**A comparison of density and mean nearest-neighbour distance across crystals of three elements**

For this report I calculated the density and mean nearest-neighbour distance of 12 crystals of three elements, using PET-MAD-S 1.6 in UPET 0.3.1, and the results are gathered in the table below. Unlike the other columns, the mean atomic mass comes straight from the formula rather than from the calculations.

```
crystal   structure  density (g/cm³)  mean nearest-neighbour distance (Å)  mean atomic mass (u)
Ta4WC5         Immm             14.7                               2.2137                  96.8
TiWN             Cm             11.3                               2.0640                  81.9
TaBiO4         Cmcm              9.0                               2.0303                  75.7
PdPtSn8        C222              8.6                               2.8020                 125.1
TaV3C4        Pm-3m              8.2                               2.1277                  47.7
Ti5NbN6        C2/m              5.9                               2.1117                  34.7
Ge2SnSe3      P-3m1              5.8                               2.8623                  83.5
CsGaTe2        C2/c              4.8                               2.9429                 114.5
ScInF6        P-3m1              4.6                               2.1166                  34.2
ScB3N4           Cm              3.2                               1.5496                  16.7
Mg3SeS2       P-6m2              3.2                               2.6395                  36.0
Si3GeO8          C2              2.7                               1.6261                  23.7
```

The mean nearest-neighbour distance is largest for CsGaTe2, at 2.9429 Å, and smallest for ScB3N4, at 1.5496 Å. There is a general tendency for the mean atomic mass to be higher where the mean nearest-neighbour distance is larger. ScInF6 and TaBiO4 are a case where the tendency fails, since ScInF6 has the larger mean nearest-neighbour distance (2.1166 Å compared with 2.0303 Å) but a mean atomic mass that is lower (34.2 u compared with 75.7 u).